## Table of band gap and effective electron mass for crystals of two elements

Below you find the band gap and effective electron mass of 6 crystals of two elements. None of these values were measured. They were calculated with LDA in Quantum ESPRESSO. All structures had been relaxed in advance. That relaxation used r2SCAN, a different method.

| crystal | structure | band gap (eV) | electron mass (mₑ) |
|---|---|---|---|
| CaO2 | I4/mmm | 2.851 | 1.302 |
| CaS2 | I4/mmm | 1.012 | 0.536 |
| SiO2 | P6_222 | 5.457 | 0.530 |
| GeO2 | P6_222 | 3.179 | 0.385 |
| NaCl | rock salt | 4.795 | 0.378 |
| AgCl | rock salt | 0.604 | 0.247 |

Next, compare the band gap with the effective electron mass. In this table, the two show no clear relation.